## A table of density of states near the Fermi level, maximum atomic spin moment, distance to the site's neighbours and change in volume per atom for point defects in crystals that contain nickel

We calculated the density of states near the Fermi level, maximum atomic spin moment, distance to the site's neighbours and change in volume per atom of 12 point defects in crystals that contain nickel with PBEsol. The calculations used GPAW. The table gives the results.

```
crystal,crystal structure,defect,DOS within 0.4 eV of the Fermi level (states/eV per atom),max. spin moment of an atom (μB),mean distance to neighbours (Å),change in volume (%)
Al4CoNi3,Pmmm,16.7% Ag,0.47,0.240,2.563,4.312
AlNi,R-3m,25% Co,0.63,0.440,2.590,-0.472
NiPd,R-3m,25% In,1.23,0.509,2.654,3.674
Al4Co2NiAg,Pmmm,25% Au,0.45,0.665,2.605,4.784
Ni2Pt,P-3m1,"25% Ag, −3% biaxial strain in the (0001) plane",1.17,0.768,2.680,5.092
ScZrNi3Ru3,P-4m2,16.7% Fe,1.07,1.853,2.672,-1.034
FeCo4Ni,P3m1,"25% Ga, +1% biaxial strain in the (0001) plane",1.00,2.304,2.502,0.824
FeNi4Pt,P3m1,25% Li,0.93,2.512,2.592,1.976
Fe5Co2NiPt2,P4/mmm,20% Ag,0.80,2.788,2.761,4.084
FeNi6Pt,P4/mmm,16.7% Au,1.10,2.816,2.656,8.105
FeCoNiPd,Pmmm,25% Cu,0.77,2.872,2.582,0.592
MnNiSb,half-Heusler,25% Ge,0.31,3.470,2.427,-3.924
```

The maximum atomic spin moment ranges from 0.240 μB for Al4CoNi3 with 16.7% Ag to 3.470 μB for MnNiSb with 25% Ge. In this table, maximum atomic spin moment and change in volume per atom show no clear relation. The 3 crystals that contain aluminium have a mean maximum atomic spin moment of 0.448 μB. The others have a mean of 2.210 μB. With similar maximum atomic spin moments of 2.816 μB and 2.872 μB, FeNi6Pt with 16.7% Au and FeCoNiPd with 25% Cu still differ in change in volume per atom, at 8.105 % and 0.592 %.